**Films with (110) faces that contain platinum: mean nearest-neighbour distance and work function**

The table lists the mean nearest-neighbour distance and work function of 8 films with (110) faces that contain platinum. All values were calculated with PBEsol in GPAW 26.7.0.

| crystal | crystal structure | film | mean nearest-neighbour distance (Å) | work function (eV) |
|---|---|---|---|---|
| Li2GaPt(110) | F-43m | 8.5 Å | 2.55 | 3.904 |
| LiSc2Pt(110) | Heusler | 6.9 Å | 2.77 | 3.533 |
| CoPt(110) | P4/mmm | 5.6 Å | 2.59 | 5.278 |
| Pt2SiGe(110) | P4mm | 4.9 Å | 2.45 | 4.853 |
| PtRu(110) | P4/mmm | 9.5 Å | 2.64 | 5.357 |
| Al2Pt3Ge(110) | – | 13 Å, Ge at the surface | 2.60 | 4.617 |
| LiTiFePt(110) | F-43m | 8.3 Å | 2.49 | 3.716 |
| Ga4Pt(110) | Ccce | 7.6 Å | 2.50 | 4.262 |

Knowing the mean nearest-neighbour distance of a crystal in this table says little about its work function. The 3 crystals that contain lithium have a mean work function of 3.718 eV, the rest one of 4.873 eV.